Crystals of space group P2/m that contain cadmium: volume per atom, density and lattice parameter b

In this exercise we examine 7 crystals of space group P2/m that contain cadmium. The table reports their volume per atom, density and lattice parameter b, each calculated with PET-OMAD-S as implemented in UPET.

| crystal | volume per atom (Å³) | density (g/cm³) | b (Å) |
|---|---|---|---|
| Al5Cd | 17.2 | 3.973 | 2.89 |
| Mg2ZnCd3S6 | 18.5 | 4.820 | 3.74 |
| Cd8Se5S3 | 21.4 | 6.748 | 3.93 |
| Cd2Sn4Se3S3 | 23.7 | 6.042 | 4.07 |
| Cd3TeSe2 | 24.0 | 7.193 | 4.07 |
| Cd6Te5Se | 26.2 | 7.342 | 4.19 |
| CsRbCd8As6 | 27.0 | 6.032 | 4.47 |

A larger lattice parameter b is generally accompanied by a larger volume per atom in this table.